Crystals of three elements: calculated maximum atomic spin moments

The maximum atomic spin moments given below for 12 crystals of three elements come from calculations with LDA in FLEUR MaX-R8.1. Before the calculations, the structures were relaxed with a different method, PBEsol. The mean atomic mass listed in the table is taken from the formula rather than from the calculations.

| crystal | structure | max. spin moment of an atom (μB) | mean atomic mass (u) |
|---|---|---|---|
| NiCu2Pt | F-43m | 0.0 | 95.2 |
| NaTiSe2 | R-3m | 0.0 | 57.2 |
| In2CoCu | P4/mmm | 0.5 | 88.0 |
| Mn3AlC | Pm-3m | 1.1 | 40.8 |
| YAl8Fe4 | I4/mmm | 1.2 | 40.6 |
| CoNiO2 | R-3m | 2.2 | 37.4 |
| MnFe4Co3 | Im-3m | 2.5 | 56.9 |
| Fe3Ni2Pt | Pmma | 2.6 | 80.0 |
| VFeRu2 | Heusler | 2.7 | 77.2 |
| MnNi6Pt | P4/mmm | 2.7 | 75.3 |
| Mn2PdPt | Pmmm | 3.3 | 102.8 |
| CaMn2S3 | P-3m1 | 4.1 | 41.0 |

We see no clear connection between the maximum atomic spin moment and the mean atomic mass among these crystals. The 5 crystals that contain manganese have a mean maximum atomic spin moment of 2.7 μB, compared with 1.3 μB for the others.